### Table of maximum atomic spin moment and gap between filled and empty levels for indium-doped crystals

This entry collects maximum atomic spin moment and gap between filled and empty levels of 6 indium-doped crystals, each obtained with PBEsol in GPAW.

| crystal | crystal structure | defect | max. spin moment of an atom (μB) | gap between filled and empty levels (eV) |
|---|---|---|---|---|
| Mg2SiO4 | spinel | In-doped, cell of 28 atoms | 0.112 | 0.000 |
| Zn2SeS | R3m | In-doped, cell of 28 atoms | 0.162 | 0.000 |
| MgSe2O5 | Pbcn | In-doped, cell of 32 atoms | 0.166 | 0.268 |
| MgCdCl4 | I-4 | In-doped, cell of 30 atoms | 0.240 | 0.221 |
| CaMgS2 | R-3m | In-doped, cell of 28 atoms | 0.237 | 0.147 |
| TiO2 | I4_1/amd | In-doped, +2.4% biaxial strain in the (001) plane, cell of 24 atoms | 0.048 | 0.000 |

Where the gap between filled and empty levels is larger, the maximum atomic spin moment is mostly larger too. In-doped MgSe2O5 and In-doped MgCdCl4 go against this tendency: In-doped MgSe2O5 has the larger gap between filled and empty levels (0.268 eV against 0.221 eV), yet its maximum atomic spin moment is smaller (0.166 μB against 0.240 μB).